## Films that contain carbon: calculated minimum direct gap, electron affinity and ionisation energy

We have now completed HSE06@PBE calculations in GPAW for 11 films that contain carbon, and the table below gives the resulting minimum direct gap, electron affinity and ionisation energy for each of them. All calculations start from structures that had previously been relaxed with PBEsol.

```
crystal	crystal structure	film	minimum direct gap (eV)	electron affinity (eV)	ionisation energy (eV)
Si3Ge2C3(110)	Fmm2	9.5 Å	0.736	4.56	5.0
Si5Ge2C3(100)	C2	15.3 Å	0.915	4.07	4.9
Nb2SeCO2(100)	P2_1	5.4 Å	2.103	3.58	5.5
BaP2C(10-10)	R-3m	6.0 Å	0.744	3.30	3.7
SiC(110)	zinc blende	12.3 Å, H-capped	2.762	2.94	5.7
PbCO3(010)	–	8 Å, O at the surface	5.123	2.84	8.0
CaC2(010)	C2/c	8.2 Å	3.397	2.80	6.2
Ge2SnC3(010)	Imm2	20.0 Å, H-capped	2.406	2.35	4.7
SnC(11-20)	wurtzite	10.7 Å, H-capped	2.771	2.23	5.0
CaMgC2N4(010)	C2/m	8.6 Å	4.191	1.34	5.4
GeC(10-10)	wurtzite	5.6 Å, H-capped	3.953	1.17	5.1
```

- The table suggests that a larger minimum direct gap goes, more often than not, with a smaller electron affinity.
- The comparison between PbCO3(010) and SnC(11-20) runs the other way. Although the minimum direct gap of PbCO3(010) is larger, at 5.123 eV against 2.771 eV, its electron affinity is larger, at 2.84 eV against 2.23 eV.
- The largest electron affinity in the table belongs to Si3Ge2C3(110) (4.56 eV), and the smallest to GeC(10-10) (1.17 eV).